# Crystals of space group Immm: band gaps

Below are 13 crystals of space group Immm. Their band gaps come from calculations with revTPSS in VASP. The structures used here come from an earlier relaxation with PBEsol. We did not calculate the mean atomic mass. It comes directly from the formula of each crystal. We cannot tell from these calculations whether every crystal here can be made. Some are only on paper.

| crystal | band gap (eV) | mean atomic mass (u) |
|---|---|---|
| Ag2PtH2 | 0.00 | 82.6 |
| CrB4 | 0.00 | 19.0 |
| Zr3CN2 | 0.00 | 52.3 |
| MoB4 | 0.00 | 27.8 |
| WB4 | 0.00 | 45.4 |
| Pb5SeS4 | 0.25 | 124.3 |
| Y2Sc2InN5 | 0.54 | 45.3 |
| Sc2GaN3 | 0.85 | 33.6 |
| GeSn3O8 | 1.10 | 46.4 |
| TiSi2SnO8 | 2.06 | 29.2 |
| ZrSi2SnO8 | 2.61 | 32.8 |
| Si2GeSnO8 | 2.67 | 31.3 |
| Na4AgCl5 | 2.87 | 37.7 |

The mean atomic mass does not tell us much about the band gap in this table. There is no clear pattern. Of the crystals in the table, 3 contain silicon. On average, their band gap is 2.45 eV. For the remaining ones it is 0.56 eV.